For 10 crystals of the CsCl type, the Fermi velocity, lattice parameter a and maximum zone-centre phonon frequency without LO shift were calculated with PBEsol. The program used was ABINIT 10.8.3. The table below shows the results.

| crystal | mean Fermi velocity (×10⁵ m/s) | a (Å) | max. phonon at Γ, no LO shift (cm⁻¹) |
|---|---|---|---|
| YAu | 6.09 | 3.55 | 104.5 |
| HfPt | 6.50 | 3.29 | 108.0 |
| YRh | 4.91 | 3.38 | 145.4 |
| ScAg | 4.47 | 3.38 | 167.7 |
| WMo | 6.42 | 3.14 | 188.3 |
| ScRu | 5.30 | 3.17 | 216.5 |
| TaMo | 8.07 | 3.20 | 228.5 |
| VMo | 6.91 | 3.04 | 299.5 |
| AlRu | 5.64 | 2.98 | 320.8 |
| LiAg | 9.09 | 3.11 | 338.3 |

The table shows a tendency for the lattice parameter a to decrease as the maximum zone-centre phonon frequency without LO shift increases. Some crystals do not fit this tendency. TaMo and WMo do not follow this tendency. TaMo has the higher maximum zone-centre phonon frequency without LO shift (228.5 cm⁻¹ against 188.3 cm⁻¹), but its lattice parameter a is larger (3.20 Å against 3.14 Å). The highest maximum zone-centre phonon frequency without LO shift in the table belongs to LiAg (338.3 cm⁻¹), and the lowest to YAu (104.5 cm⁻¹).